Change in volume per atom and distance to the site's neighbours for a set of indium-doped crystals that contain gold

The table below lists the change in volume per atom and distance to the site's neighbours of 15 indium-doped crystals that contain gold, calculated with PET-MAD-S 1.6 in UPET.

| crystal | crystal structure | defect | change in volume (%) | mean distance to neighbours (Å) |
|---|---|---|---|---|
| NaAu2 | cubic Laves | In-doped, cell of 24 atoms | 1.1 | 2.76 |
| CuAu3 | P4/mmm | In-doped, +1.5% biaxial strain in the (001) plane, cell of 32 atoms | 0.3 | 2.87 |
| Ag3Au3Sn2 | P-6m2 | In-doped, cell of 24 atoms | -0.7 | 2.98 |
| AlAu4 | R-3m | In-doped, cell of 35 atoms | 1.6 | 2.92 |
| SrAuSi3 | I4mm | In-doped, cell of 25 atoms | 2.6 | 2.69 |
| Au | hcp | In-doped, cell of 36 atoms | 0.5 | 2.95 |
| Li2CdAu | Heusler | In-doped, cell of 32 atoms | 0.3 | 2.76 |
| BaAu2SnS4 | C222_1 | In-doped, cell of 32 atoms | -0.6 | 2.49 |
| AuPd | R-3m | In-doped, +0.8% biaxial strain in the (0001) plane, cell of 32 atoms | 0.8 | 2.86 |
| Zr3Au | Pm-3n | In-doped, cell of 32 atoms | 0.9 | 3.12 |
| Cu3AuSn4 | P2/m | In-doped, cell of 32 atoms | -0.1 | 2.77 |
| ZnAu2SnTe4 | I-42m | In-doped, cell of 32 atoms | -0.5 | 2.81 |
| Ag3Au | I4/mmm | In-doped, cell of 32 atoms | 0.5 | 2.94 |
| Ti3Au | Pm-3n | In-doped, cell of 32 atoms | 0.8 | 2.90 |
| AgAu3 | I4/mmm | In-doped, cell of 32 atoms | 0.6 | 2.94 |

Knowing the change in volume per atom of one of these crystals doesn't tell you much about its distance to the site's neighbours. In-doped SrAuSi3 has the largest change in volume per atom in the table, 2.6 %, and In-doped Ag3Au3Sn2 the smallest, -0.7 %. On average, the change in volume per atom is -0.5 % for the 4 crystals that contain tin and 0.9 % for the remaining ones.